Band gap and net spin moment per atom of crystals of space group I-4m2

I ran HSE06 calculations in the unnamed plane-wave code for 11 crystals of space group I-4m2. The table gives their band gap and net spin moment per atom. The structures were not relaxed with the method used here. That step was done with PBEsol. The mean atomic mass is simply taken from the composition.

| crystal | band gap (eV) | net moment per atom (μB) | mean atomic mass (u) |
|---|---|---|---|
| TiVO4 | 0.0 | 0.17 | 27.1 |
| MnCrB2 | 0.0 | 0.64 | 32.1 |
| Mg2MnS3 | 4.0 | 0.00 | 33.3 |
| MnZn2S3 | 3.6 | 0.00 | 47.0 |
| ErNbO4 | 0.0 | 0.50 | 54.0 |
| CaCoNiGe2 | 0.0 | 0.28 | 60.6 |
| MnCd2S3 | 2.5 | 0.00 | 62.7 |
| Ba2Mn3As2O2 | 0.0 | 0.55 | 69.0 |
| RbKCuBr4 | 1.8 | 0.14 | 72.5 |
| CaCoNiSn2 | 0.0 | 0.33 | 79.0 |
| CsRbCuBr4 | 2.0 | 0.14 | 85.9 |

Split the table by whether the crystals contain sulfur. The 3 that do average 0.00 μB in net spin moment per atom, the others 0.34 μB. Crystals with a larger net spin moment per atom mostly have a smaller band gap. It is a tendency, not a strict rule.